# Table of density and volume per atom for crystals that contain rubidium

We consider 12 crystals that contain rubidium. Their density and volume per atom were calculated with SevenNet at the SevenNet-l3i5 level and are listed below. The mean atomic mass is not a result of the calculations. It follows directly from the chemical formula.

<table>
<tr><th>crystal</th><th>mean atomic mass (u)</th><th>density (g/cm³)</th><th>volume per atom (Å³)</th></tr>
<tr><td>Rb2TeI6 (Fm-3m)</td><td>118</td><td>4.15</td><td>47.1</td></tr>
<tr><td>RbPbBr3 (cubic perovskite)</td><td>106</td><td>4.12</td><td>42.9</td></tr>
<tr><td>Rb2AgSbBr6 (Fm-3m)</td><td>88</td><td>4.06</td><td>36.0</td></tr>
<tr><td>Rb3SbBr6 (Fm-3m)</td><td>86</td><td>3.19</td><td>44.7</td></tr>
<tr><td>RbSrFe4As4 (C2/m)</td><td>70</td><td>5.95</td><td>19.4</td></tr>
<tr><td>RbW2O6 (Fm-3m)</td><td>61</td><td>7.36</td><td>13.8</td></tr>
<tr><td>RbLiSe (half-Heusler)</td><td>57</td><td>2.84</td><td>33.4</td></tr>
<tr><td>RbCuO (I4/mmm)</td><td>55</td><td>4.05</td><td>22.6</td></tr>
<tr><td>Rb2MnHgF6 (Fm-3m)</td><td>54</td><td>5.07</td><td>17.7</td></tr>
<tr><td>Rb3As5O9 (P31m)</td><td>46</td><td>3.43</td><td>22.0</td></tr>
<tr><td>Rb3TiF7 (P4/mbm)</td><td>40</td><td>3.50</td><td>18.9</td></tr>
<tr><td>RbNaF2 (P4/mmm)</td><td>37</td><td>3.13</td><td>19.5</td></tr>
</table>

As the mean atomic mass increases, the volume per atom mostly increases too. An exception is RbW2O6. Its mean atomic mass of 61 u exceeds the 46 u of Rb3As5O9, but its volume per atom, 13.8 Å³, is smaller than that of Rb3As5O9, 22.0 Å³. Of the crystals in the table, 3 contain bromine. Their mean volume per atom is 41.2 Å³, and that of the others 23.8 Å³.